**Ionisation energy, minimum direct gap and electron affinity of films with (100) faces**

For 10 films with (100) faces, ionisation energy, minimum direct gap and electron affinity were calculated with rSCAN, using GPAW. The results are tabulated below. These calculations start from structures relaxed with PBE.

| crystal | crystal structure | film | ionisation energy (eV) | minimum direct gap (eV) | electron affinity (eV) |
|---|---|---|---|---|---|
| Te5Se(100) | P2 | 17.4 Å | 5.234 | 0.73 | 4.747 |
| AlGa2As3(100) | Imm2 | 6.1 Å | 5.453 | 1.07 | 4.862 |
| GaIn2As2P(100) | I-4m2 | 8.4 Å | 5.272 | 1.18 | 4.089 |
| Si4Ge(100) | C2/m | 11.3 Å, H-capped | 4.985 | 1.41 | 3.630 |
| AlGa2P3(100) | Cmc2_1 | 5.8 Å | 6.015 | 1.77 | 4.552 |
| Al2GaAs2P(100) | I-4m2 | 8.0 Å | 5.626 | 1.94 | 4.199 |
| LiAgF2(100) | Pmn2_1 | 7.8 Å | 6.256 | 2.10 | 4.626 |
| GeO2(100) | Pbcn | 8.8 Å | 8.842 | 2.21 | 6.767 |
| Ga2O3(100) | C2/m | 6.1 Å | 7.518 | 2.61 | 4.926 |
| BaHCl(100) | P4/nmm | 6.6 Å | 4.822 | 4.08 | 1.085 |

Ionisation energy is highest for GeO2(100), at 8.842 eV, and lowest for BaHCl(100), at 4.822 eV. In most pairs of crystals, the one with the larger electron affinity also has the higher ionisation energy. The tendency does not hold for Te5Se(100) and Al2GaAs2P(100). Despite a larger electron affinity (4.747 eV against 4.199 eV), Te5Se(100) has a lower ionisation energy, 5.234 eV against 5.626 eV. Compare AlGa2As3(100) and Ga2O3(100): electron affinity nearly equal at 4.862 eV and 4.926 eV, ionisation energy well apart at 5.453 eV and 7.518 eV.